For 6 crystals that contain scandium, Fermi velocity, band gap and formation energy were calculated with revPBE in SIESTA, and the table gives the results.

```
crystal  structure  mean Fermi velocity (×10⁵ m/s)  band gap (eV)  formation energy (eV/atom)
ScAu2       I4/mmm                            5.69          0.000                      -0.794
ScGa2Ru    Heusler                            5.16          0.000                      -0.481
ScRuGe2    Heusler                            4.09          0.000                      -0.355
ScZn2Ru    Heusler                            3.29          0.000                      -0.210
ScCd2Ru    Heusler                            2.99          0.000                       0.015
ScVMo2        P2/m                            3.54          0.000                       0.128
```

Formation energy ranges from -0.794 eV/atom for ScAu2 to 0.128 eV/atom for ScVMo2. Broadly, formation energy falls as Fermi velocity rises. The tendency fails for ScVMo2 and ScZn2Ru: Fermi velocity 3.54 ×10⁵ m/s against 3.29 ×10⁵ m/s, formation energy 0.128 eV/atom against -0.210 eV/atom. The crystal with the higher Fermi velocity, ScVMo2, has the higher formation energy.